We calculate the volume per atom, effective electron mass and density of 7 crystals of space group P2_1/m with r2SCAN+rVV10, using VASP 6.6.1, and collect the results in the table below. The calculations do not produce the mean atomic mass, which follows from the chemical formula.

| crystal | mean atomic mass (u) | volume per atom (Å³) | electron mass (mₑ) | density (g/cm³) |
|---|---|---|---|---|
| Si5Sn | 43.2 | 22.1 | 0.3 | 3.2 |
| CrCoS2Br2 | 55.8 | 20.9 | 0.7 | 4.4 |
| MoO3 | 36.0 | 12.3 | 1.1 | 4.9 |
| Ge4TeSe3 | 81.9 | 24.9 | 0.3 | 5.5 |
| Ge2TeSe | 88.0 | 26.1 | 0.2 | 5.6 |
| HfS3 | 68.7 | 20.3 | 0.7 | 5.6 |
| PbTeO3 | 76.6 | 17.0 | 1.8 | 7.5 |

The data show a broad trend in which the volume per atom is smaller where the effective electron mass is larger. PbTeO3 departs from this trend: its effective electron mass is larger than that of MoO3 (1.8 mₑ against 1.1 mₑ), yet its volume per atom is larger (17.0 Å³ against 12.3 Å³).